Using VASP with HSE06, we calculated the formation energy and volume per atom for 7 crystals of space group C2. The table shows what came out.

```
crystal        formation energy (eV/atom)  volume per atom (Å³)
AlGa3Ru2                           −0.646                  13.9
Al8Ga2Sb5AsP4                      −0.399                  24.8
Mg2Ge2SbAs3                        −0.290                  26.1
Hf3Si3N8                           −1.334                  11.5
Cd2Si2SbAs3                        −0.141                  25.4
Al4GaSb2AsP2                       −0.441                  24.2
TaNb3Ga4O16                        −2.494                  10.6
```

- Of the crystals in the table, Mg2Ge2SbAs3 has the largest volume per atom, at 26.1 Å³, and TaNb3Ga4O16 has the smallest volume per atom, at 10.6 Å³.
- As a rule of thumb for this table, the volume per atom is larger in crystals whose formation energy is higher.
- Cd2Si2SbAs3 and Mg2Ge2SbAs3 go against this. Although Cd2Si2SbAs3 has the higher formation energy of the two, −0.141 eV/atom against −0.290 eV/atom, its volume per atom is smaller, 25.4 Å³ against 26.1 Å³.
- Averaged over the 4 crystals that contain antimony, the volume per atom is 25.1 Å³. For the rest it is 12.0 Å³.